Crystals that contain carbon and their calculated Fermi velocity and formation energy

The entries in the table are the Fermi velocity and formation energy of 7 crystals that contain carbon, computed with PBE in VASP 6.6.1.

```
crystal         mean Fermi velocity (×10⁵ m/s)  formation energy (eV/atom)
In2TeC (R-3m)                              7.9                       0.638
WSnC2 (P3m1)                               5.2                       0.803
FeBC (P-6m2)                               4.0                       0.155
Mo2GeC (P-4m2)                             3.8                       0.503
TaCrC2 (P-6m2)                             3.5                      -0.117
ZrTiCS (R3m)                               3.0                      -1.240
TiWC (P3m1)                                2.2                      -0.497
```

If the crystals are compared in pairs, the one with the higher Fermi velocity mostly has the higher formation energy too. In2TeC and WSnC2 show that the rule can fail. The Fermi velocity is higher for In2TeC (7.9 ×10⁵ m/s) than for WSnC2 (5.2 ×10⁵ m/s), whereas the formation energy is lower for In2TeC (0.638 eV/atom) than for WSnC2 (0.803 eV/atom). The highest formation energy in the table belongs to WSnC2 (0.803 eV/atom), the lowest to ZrTiCS (-1.240 eV/atom).